Results for point defects in crystals that contain oxygen: density of states near the Fermi level and maximum atomic spin moment

Calculations with r2SCAN in VASP gave the density of states near the Fermi level and maximum atomic spin moment of the 7 point defects in crystals that contain oxygen shown below.

```
crystal    crystal structure                      defect  DOS within 0.4 eV of the Fermi level (states/eV per atom)  max. spin moment of an atom (μB)
Sr2TiNbO6             P4/mmm  Mn-doped, cell of 40 atoms                                                      0.179                               4.4
V2O3                    R-3c  Cd-doped, cell of 40 atoms                                                      0.419                               2.0
VAgSeO                  Pmm2                       25% N                                                      0.331                               1.9
Ba2AlOsO6              Fm-3m   K-doped, cell of 30 atoms                                                      0.200                               1.9
VO2                 P4_2/mnm   C-doped, cell of 24 atoms                                                      0.329                               1.3
VMoO5                   P4/n                       10% N                                                      0.044                               0.9
Sr2ZrRuO6               I4/m                     16.7% F                                                      0.229                               0.8
```

Cd-doped V2O3 shows the highest density of states near the Fermi level of the set, 0.419 states/eV per atom, and VMoO5 with 10% N the lowest, 0.044 states/eV per atom. The density of states near the Fermi level and the maximum atomic spin moment show no evident connection here.